Crystals of space group P-62m that contain platinum: calculated lattice parameters a

Here we give the lattice parameters a for 8 crystals of space group P-62m that contain platinum. These are calculated values, obtained with LDA in VASP 6.6.1. The mean atomic mass depends only on the formula, so it is not a result of the calculations.

| crystal | a (Å) | mean atomic mass (u) |
|---|---|---|
| YMgPt | 7.2257 | 102.8 |
| YAlPt | 6.9667 | 103.7 |
| PdPtSi | 6.3958 | 109.9 |
| YGaPt | 7.2336 | 117.9 |
| YInPt | 7.5320 | 132.9 |
| CeInPt | 7.4224 | 150.0 |
| GaPt2 | 7.2846 | 153.3 |
| Pt5Mo | 4.7648 | 178.6 |

The lattice parameter a and the mean atomic mass appear to vary independently here. Down the group, the lattice parameter a rises at each step: YAlPt 6.9667 Å, YGaPt 7.2336 Å, YInPt 7.5320 Å.